### Table of net spin moment per atom, volume per atom and formation energy for crystals that contain nickel

The table lists the net spin moment per atom, volume per atom and formation energy of 9 crystals that contain nickel, calculated with PBE in CP2K 2026.2.

| crystal | net moment per atom (μB) | volume per atom (Å³) | formation energy (eV/atom) |
|---|---|---|---|
| Ba2NiWO6 (Fm-3m) | 0.20 | 13.588 | −2.3523 |
| Na2NiO2 (I4/mmm) | 0.40 | 19.549 | −1.1374 |
| TiAlCoNi (P4mm) | 0.26 | 12.800 | −0.5075 |
| FeNiB (Fmmm) | 0.72 | 8.987 | −0.2343 |
| Co2NiGe (Heusler) | 0.69 | 11.540 | −0.0612 |
| CoNiSi (half-Heusler) | 0.56 | 12.996 | −0.0194 |
| Ni3Pd (Cu3Au type) | 0.63 | 12.254 | 0.0276 |
| Ni2Rh (CdI2 type) | 0.70 | 12.375 | 0.0372 |
| Ni3Pd (Fm-3m) | 0.57 | 12.395 | 0.1179 |

- Crystals with a larger volume per atom tend to have a smaller net spin moment per atom.
- Counter to this, Na2NiO2 combines a larger volume per atom than Ba2NiWO6 (19.549 Å³ against 13.588 Å³) with a larger net spin moment per atom (0.40 μB against 0.20 μB).
- The volume per atom of TiAlCoNi, 12.800 Å³, is close to that of CoNiSi, 12.996 Å³. Their net spin moment per atom differs markedly, 0.26 μB against 0.56 μB.